For 14 crystals of space group Imm2 we calculated the mean nearest-neighbour distance and formation energy with SevenNet-0 in SevenNet, and the table collects those values. The mean atomic mass column is just worked out from the formula of each crystal.

```
crystal      mean atomic mass (u)  mean nearest-neighbour distance (Å)  formation energy (eV/atom)
Sc2Ga2InN5                   41.4                                2.182                     -0.7316
BaSrTi2O6                    41.7                                2.063                     -3.1530
Mg2Cd3O5                     46.6                                2.071                     -1.6655
ZrSi4Ge5                     56.7                                2.433                      0.1110
TaNbCrN3                     61.3                                2.135                     -0.7729
NaLaHf2O6                    61.5                                2.144                     -3.3158
ZrTiPb2O6                    64.9                                2.049                     -2.3967
GaInTeS2                     75.3                                2.434                     -0.5476
Al2In3As5                    77.3                                2.547                     -0.3317
ScTaNb2Mn2                   86.9                                2.630                      0.0406
TaWN2                        98.2                                2.200                     -0.5531
Zr2HfNi3Sn3                  99.2                                2.647                     -0.6525
VNiPt                       101.6                                2.598                     -0.4411
Cd3Te2Se                    111.9                                2.757                     -0.5283
```

Among these crystals, ZrSi4Ge5 has the highest formation energy, 0.1110 eV/atom, while NaLaHf2O6 has the lowest, -3.3158 eV/atom. Now compare mean nearest-neighbour distance with formation energy: crystals with a larger mean nearest-neighbour distance mostly have a higher formation energy too. Not every crystal fits, though. Zr2HfNi3Sn3 has a mean nearest-neighbour distance of 2.647 Å against 2.433 Å for ZrSi4Ge5, but its formation energy, at -0.6525 eV/atom, is lower than the 0.1110 eV/atom of ZrSi4Ge5. For the formation energy, the 4 crystals that contain oxygen give a mean of -2.6328 eV/atom, and all the others a mean of -0.4407 eV/atom.

Whether all of these crystals can be made is a separate question that calculations of this kind do not answer, since some exist only on paper.